**Calculated band gap, density and mean nearest-neighbour distance for crystals of space group P4_2/mcm**

Here we have 9 crystals of space group P4_2/mcm, and the table gives their band gap, density and mean nearest-neighbour distance as we calculate them with LDA in CP2K 2026.2. The formula alone fixes the mean atomic mass, so that column needs no calculation.

| crystal | mean atomic mass (u) | band gap (eV) | density (g/cm³) | mean nearest-neighbour distance (Å) |
|---|---|---|---|---|
| Sc2O3 | 27.6 | 0.391 | 3.67 | 2.06 |
| Y2O3 | 45.2 | 0.432 | 4.97 | 2.20 |
| LaAl2BiO6 | 49.8 | 2.735 | 7.85 | 2.00 |
| Sb2O3 | 58.3 | 0.000 | 6.59 | 2.28 |
| Cs2TiAg2S4 | 73.1 | 1.371 | 4.76 | 2.59 |
| Bi2O3 | 93.2 | 0.000 | 9.36 | 2.34 |
| Cs2TiAg2Se4 | 93.9 | 1.164 | 5.53 | 2.71 |
| GaInTeSe | 97.8 | 0.000 | 6.27 | 2.71 |
| Cs2TiAg2Te4 | 115.5 | 0.806 | 5.76 | 2.91 |

Cs2TiAg2Te4 has the largest mean nearest-neighbour distance in the table, 2.91 Å, and LaAl2BiO6 has the smallest, 2.00 Å. If we compare any two crystals, the one with the larger mean nearest-neighbour distance most often has the higher mean atomic mass as well. Take Sc2O3 and LaAl2BiO6. The mean nearest-neighbour distance of Sc2O3 is larger, 2.06 Å against 2.00 Å, but its mean atomic mass, 27.6 u, is lower than that of LaAl2BiO6, 49.8 u. In the series Cs2TiAg2S4 2.59 Å, Cs2TiAg2Se4 2.71 Å, Cs2TiAg2Te4 2.91 Å, one element moves down its group, and the mean nearest-neighbour distance climbs at every step.